Table of mean nearest-neighbour distance and formation energy for crystals that contain niobium

The table below lists the mean nearest-neighbour distance and formation energy of 14 crystals that contain niobium, calculated with PBE in GPAW.

```
crystal,mean nearest-neighbour distance (Å),formation energy (eV/atom)
NbAlO4 (P-4m2),1.9063,-2.618
K2TaNbO6 (R3m),2.0952,-2.591
HfNbGe2O8 (I-4m2),1.8404,-2.187
Ti2TaNbN4 (P2/m),2.1479,-1.334
NbMoN2 (P-3m1),2.1977,-0.730
NbAs2 (C2/m),2.6263,-0.543
TaNbSi4 (F222),2.5556,-0.489
NbMo2Si6 (C222),2.5594,-0.488
Nb2Mo2Si7Ge (P4mm),2.6463,-0.435
Ti2NbAl5 (Pmm2),2.7603,-0.389
NbAlCoCu (P4mm),2.5303,-0.253
Nb3Co12Mo (P4/mmm),2.5366,-0.143
NbMn (Cmmm),2.5896,0.083
NbIn7 (Im-3m),3.1550,0.207
```

In general, where the formation energy is higher, the mean nearest-neighbour distance is larger too, with some exceptions. NbAlCoCu does not fit this tendency. Its formation energy is higher than that of NbAs2 (-0.253 eV/atom against -0.543 eV/atom), yet its mean nearest-neighbour distance is smaller (2.5303 Å against 2.6263 Å). Looking at the mean nearest-neighbour distance, HfNbGe2O8 is at the low end of the table with 1.8404 Å and NbIn7 at the high end with 3.1550 Å.